The density of states near the Fermi level, Fermi velocity and volume per atom of 18 elemental crystals are given in the table below. None of these values is measured: each was calculated with BLYP in SIESTA 5.4.2.

```
crystal    DOS within 0.2 eV of the Fermi level (states/eV per atom)  mean Fermi velocity (×10⁵ m/s)  volume per atom (Å³)
Fe (bcc)                                                         1.0                            3.75                 11.90
Zn (hcp)                                                         0.2                           14.29                 15.04
La (hcp)                                                         2.1                            3.17                 40.38
Cu (fcc)                                                         0.3                           11.45                 12.39
Ta (fcc)                                                         1.3                            5.56                 19.22
Li (R-3m)                                                        0.5                            7.67                 19.53
Rh (hcp)                                                         1.9                            3.57                 14.96
Ti (fcc)                                                         1.8                            3.36                 17.79
Ru (fcc)                                                         1.2                            6.34                 14.55
Sr (bcc)                                                         0.8                            3.43                 52.72
Li (hcp)                                                         0.5                            7.61                 19.56
Ba (bcc)                                                         0.9                            4.44                 58.45
Sc (R-3m)                                                        2.0                            1.97                 24.82
Ca (fcc)                                                         1.2                            3.69                 41.52
Na (bcc)                                                         0.4                           11.60                 36.59
Ru (hcp)                                                         0.9                            6.34                 14.49
Cu (hcp)                                                         0.3                           10.10                 12.47
Ta (bcc)                                                         1.4                            5.72                 18.78
```

Looking at the Fermi velocity, the two ends of the range are Zn at 14.29 ×10⁵ m/s and Sc at 1.97 ×10⁵ m/s. In most cases a higher Fermi velocity goes with a lower density of states near the Fermi level. Ta (bcc) goes against this. Its Fermi velocity is higher than that of Sr (5.72 ×10⁵ m/s against 3.43 ×10⁵ m/s), yet its density of states near the Fermi level is higher (1.4 states/eV per atom against 0.8 states/eV per atom).